**A table of effective hole mass and minimum direct gap for sheets that contain selenium**

Using GPAW 26.7.0 with LDA, we calculated the effective hole mass and minimum direct gap of 6 sheets that contain selenium. The results are tabulated here. Geometry relaxation had been carried out with r2SCAN+D3(BJ) before these calculations.

```
crystal             form  hole mass (mₑ)  minimum direct gap (eV)
GaSe        single layer             2.6                      2.0
ZrHf4Se10   single layer             0.2                      1.2
Zr2Se3S         2 layers             0.2                      0.4
MoSe2           4 layers             1.0                      1.3
Sb6Te4Se4S      2 layers             0.5                      0.5
Ga2SeS          3 layers             3.1                      1.4
```

- In general, minimum direct gap and effective hole mass rise together in this set.
- For GaSe and Ga2SeS, the trend is reversed: 2.0 eV against 1.4 eV in minimum direct gap, but 2.6 mₑ against 3.1 mₑ in effective hole mass, so the effective hole mass of GaSe is smaller.
- Across the set, minimum direct gap spans 0.4 eV (Zr2Se3S) to 2.0 eV (GaSe).